The table below lists the density and elastic constant C12 of 9 crystals of space group P-43m. All values were calculated with MACE-MPA-0 in MACE 0.3.16.

```
crystal    density (g/cm³)  C12 (GPa)
GeSn3Pb4             6.988         24
Ge4SnPb3             6.843         27
Cu3AsSe4             5.406         46
Mg3Pd3As4            5.332         69
Ga4SbAs3             5.162         44
Ga3AlAs4             4.713         55
Y2Mg3Sb4             3.793         32
Al4PN3               2.982        125
Si7Sn                2.946         61
```

- The density ranges from 2.946 g/cm³ for Si7Sn to 6.988 g/cm³ for GeSn3Pb4.
- As a rule, crystals with a higher elastic constant C12 have a lower density, though the tendency is not strict.
- Mg3Pd3As4 and Y2Mg3Sb4 show an exception. The elastic constant C12 is higher for Mg3Pd3As4 (69 GPa, against 32 GPa for Y2Mg3Sb4), yet the density of Mg3Pd3As4 is higher: 5.332 g/cm³ against 3.793 g/cm³.